## Table of band gaps for crystals that contain phosphorus

The table lists the band gaps of 18 crystals that contain phosphorus, calculated with GLLB-SC in GPAW. Before these calculations, all structures had been relaxed with PBEsol. Mean atomic masses are taken from the formulas, while all other values are calculated.

```
crystal,structure,mean atomic mass (u),band gap (eV)
Sn2P2O7,P2_1/c,37,5.185
AlInP2,Pmn2_1,51,2.480
K3P,P6_3/mmc,37,2.414
ZnP2,P4_32_12,42,2.389
AlGaIn2P4,Pm,56,2.335
AlGa6InAs2P6,P1,56,2.157
Cd2P3I,C2/c,74,1.961
AlIn3AsP3,Cm,67,1.919
Ga2AsP,R3m,61,1.813
AlInAsP,R3m,62,1.730
Al4Sb3P,P-4m2,63,1.579
Si3P4,P31c,30,1.496
Ga4As3P,I-42m,67,1.488
GaP,R-3m,50,1.389
Al4SbP3,P-43m,40,1.329
OsP4,P2_1/c,63,1.200
B4Sb2AsP,P-42m,49,1.106
B2PN,R3m,17,0.492
```

Across the table, knowing the band gap of a crystal says little about its mean atomic mass. Of all entries, Sn2P2O7 has the largest band gap, 5.185 eV, and B2PN the smallest, 0.492 eV.